Table: mean nearest-neighbour distance and electron affinity of films with (100) faces

The table lists the mean nearest-neighbour distance and electron affinity of 11 films with (100) faces, calculated with PBEsol in VASP.

```
crystal          crystal structure    film  mean nearest-neighbour distance (Å)  electron affinity (eV)
SiO2(100)                     P2_1   4.4 Å                               1.6333                   2.883
GeO2(100)                   rutile  11.1 Å                               1.8604                   6.290
YTaO4(100)                    P2_1  10.2 Å                               2.0001                   3.878
Ga2In3P5(100)                I-4m2   6.0 Å                               2.4436                   4.842
Sc3AlIn2N6(100)               C2/m  14.3 Å                               2.1481                   3.617
Al5As4P(100)                   I-4  13.4 Å                               2.4196                   4.487
AlGa2SbAs2(100)               Imm2   4.1 Å                               2.4429                   3.970
GeSnO4(100)                  I-4m2   7.8 Å                               1.8906                   5.242
HgTe(100)              zinc blende   6.9 Å                               2.7757                   4.150
HfTiO4(100)                P-42_1m   7.1 Å                               1.9044                   5.003
SnSiO4(100)                 Pmn2_1   8.9 Å                               1.8128                   5.891
```

Knowing the mean nearest-neighbour distance of a crystal here says little about its electron affinity. Across the table, GeO2(100) is at the top end of the electron affinity range with 6.290 eV, and SiO2(100) is at the bottom end with 2.883 eV.